### Crystals that contain hafnium and their computed band gaps

For 10 crystals that contain hafnium, we calculated band gaps with PBE0@PBE as implemented in GPAW 26.7.0, and the results are collected below. The geometries come from an earlier relaxation with r2SCAN. The mean atomic mass column is not a result of the calculations but follows from the formula.

```
crystal                 band gap (eV)  mean atomic mass (u)
HfSnO4 (I4_1/amd)               4.930                    60
Zr2HfGeO8 (Amm2)                4.956                    47
Hf3GeO8 (P312)                  6.958                    61
NaSrHfNbO6 (F-43m)              5.109                    48
HfCd4SnO8 (P2/m)                3.096                    62
Hf5GeN8 (R-3m)                  2.373                    77
BaSr2Hf4PbO12 (I4/mmm)          5.785                    71
Hf3Ge3N8 (Pm)                   3.282                    62
HfO2 (rutile)                   6.586                    70
Na2Hf3Cl8 (R3m)                 1.668                    67
```

For the band gap, the extremes are Hf3GeO8 (6.958 eV) and Na2Hf3Cl8 (1.668 eV). Sorting the table by mean atomic mass does not bring the band gap into any clear order. Although Hf3GeO8 and HfCd4SnO8 share nearly the same mean atomic mass, 61 u and 62 u, their band gaps of 6.958 eV and 3.096 eV are clearly different.